This table gives effective electron mass and band gap for 12 crystals of space group P1. The values are not measured. They were calculated with PBEsol, using VASP. Only the mean atomic mass does not come from the calculations. It is computed from the formula.

```
crystal,electron mass (mₑ),mean atomic mass (u),band gap (eV)
Mg4Si3GeN8,0.33,22.9,3.68
HfSi4Ge3O16,0.65,31.9,4.43
Ba3GeSnB6O16,0.76,34.2,3.39
Si6GeSn5N16,0.34,37.8,1.71
Mg4Hf2SiGeN8,0.32,41.7,2.70
Zn2Ag4Si2S7O,0.21,53.7,1.58
Al4Cu4Te3SeS4,0.16,59.5,1.08
ZrHf2Sn3N8,0.27,65.5,1.09
CsK3Se5S,0.57,67.7,0.79
Ga5InAs5P,0.03,72.4,0.33
GaIn5As2P4,0.04,76.5,0.38
ZnCdHg10Te12,0.38,154.8,0.33
```

As a rule of thumb for this table, the higher the mean atomic mass, the smaller the band gap. Not every pair of crystals follows it. Compare HfSi4Ge3O16 and Mg4Si3GeN8. HfSi4Ge3O16 has the higher mean atomic mass, 31.9 u against 22.9 u. Its band gap, however, is larger: 4.43 eV against 3.68 eV. The mean band gap is 3.18 eV for the 5 crystals that contain germanium and 0.80 eV for the crystals that do not.

Some of these crystals exist only on paper. Calculations like these do not show which of them can be made.